Table of density, minimum direct gap and mean nearest-neighbour distance for crystals that contain aluminium

Calculated with PBEsol in Quantum ESPRESSO 7.5, the density, minimum direct gap and mean nearest-neighbour distance of 18 crystals that contain aluminium are set out below. Mean atomic masses are taken from the formulae and do not come from the calculations. The calculations do not indicate whether all the crystals can be prepared, and some have so far existed only on paper.

```json
[
  {"crystal": "AlBi3O6", "structure": "R3", "density (g/cm³)": 8.904, "minimum direct gap (eV)": 2.353, "mean atomic mass (u)": 75.0, "mean nearest-neighbour distance (Å)": 2.061},
  {"crystal": "LaYAl2O6", "structure": "Imm2", "density (g/cm³)": 5.974, "minimum direct gap (eV)": 4.126, "mean atomic mass (u)": 37.8, "mean nearest-neighbour distance (Å)": 1.981},
  {"crystal": "ScAlInN3", "structure": "I4mm", "density (g/cm³)": 5.829, "minimum direct gap (eV)": 0.928, "mean atomic mass (u)": 38.1, "mean nearest-neighbour distance (Å)": 2.078},
  {"crystal": "AlInBN3", "structure": "P2_1", "density (g/cm³)": 5.445, "minimum direct gap (eV)": 2.520, "mean atomic mass (u)": 32.4, "mean nearest-neighbour distance (Å)": 1.731},
  {"crystal": "AlGa4Sb5", "structure": "I-4", "density (g/cm³)": 5.322, "minimum direct gap (eV)": 0.329, "mean atomic mass (u)": 91.5, "mean nearest-neighbour distance (Å)": 2.645},
  {"crystal": "YScAl2N4", "structure": "R3m", "density (g/cm³)": 4.824, "minimum direct gap (eV)": 1.177, "mean atomic mass (u)": 30.5, "mean nearest-neighbour distance (Å)": 2.162},
  {"crystal": "Al2InSb3", "structure": "I-4m2", "density (g/cm³)": 4.786, "minimum direct gap (eV)": 0.769, "mean atomic mass (u)": 89.0, "mean nearest-neighbour distance (Å)": 2.696},
  {"crystal": "Al2GaInAs3P", "structure": "Pm", "density (g/cm³)": 4.394, "minimum direct gap (eV)": 0.995, "mean atomic mass (u)": 61.8, "mean nearest-neighbour distance (Å)": 2.435},
  {"crystal": "Al2BSbAs2", "structure": "Imm2", "density (g/cm³)": 4.384, "minimum direct gap (eV)": 1.333, "mean atomic mass (u)": 56.1, "mean nearest-neighbour distance (Å)": 2.249},
  {"crystal": "NbAlO4", "structure": "C2/m", "density (g/cm³)": 4.322, "minimum direct gap (eV)": 3.835, "mean atomic mass (u)": 30.6, "mean nearest-neighbour distance (Å)": 1.863},
  {"crystal": "Al2GaAs3", "structure": "Imm2", "density (g/cm³)": 4.222, "minimum direct gap (eV)": 1.347, "mean atomic mass (u)": 58.1, "mean nearest-neighbour distance (Å)": 2.457},
  {"crystal": "AlGaInP3", "structure": "Cm", "density (g/cm³)": 3.867, "minimum direct gap (eV)": 1.573, "mean atomic mass (u)": 50.7, "mean nearest-neighbour distance (Å)": 2.384},
  {"crystal": "ScAlN2", "structure": "Pca2_1", "density (g/cm³)": 3.562, "minimum direct gap (eV)": 1.450, "mean atomic mass (u)": 25.0, "mean nearest-neighbour distance (Å)": 1.941},
  {"crystal": "AlB2N3", "structure": "P-4m2", "density (g/cm³)": 3.457, "minimum direct gap (eV)": 3.217, "mean atomic mass (u)": 15.1, "mean nearest-neighbour distance (Å)": 1.661},
  {"crystal": "Al2B3N5", "structure": "C2", "density (g/cm³)": 3.445, "minimum direct gap (eV)": 3.682, "mean atomic mass (u)": 15.6, "mean nearest-neighbour distance (Å)": 1.641},
  {"crystal": "Al2AsP", "structure": "Cm", "density (g/cm³)": 3.070, "minimum direct gap (eV)": 1.602, "mean atomic mass (u)": 40.0, "mean nearest-neighbour distance (Å)": 2.391},
  {"crystal": "Al4TeSeS2", "structure": "Pm", "density (g/cm³)": 3.041, "minimum direct gap (eV)": 1.586, "mean atomic mass (u)": 47.3, "mean nearest-neighbour distance (Å)": 2.363},
  {"crystal": "SrAl2B2O7", "structure": "R32", "density (g/cm³)": 2.727, "minimum direct gap (eV)": 4.718, "mean atomic mass (u)": 22.9, "mean nearest-neighbour distance (Å)": 1.550}
]
```

The values of minimum direct gap span the interval between AlGa4Sb5, with 0.329 eV, and SrAl2B2O7, with 4.718 eV. Where the minimum direct gap is larger, the mean nearest-neighbour distance is generally smaller. Al2AsP is an exception: its minimum direct gap is larger than that of ScAlInN3 (1.602 eV against 0.928 eV), yet its mean nearest-neighbour distance is larger (2.391 Å against 2.078 Å). Taking the 4 crystals that contain oxygen separately gives a mean minimum direct gap of 3.758 eV, while the remaining crystals average 1.608 eV.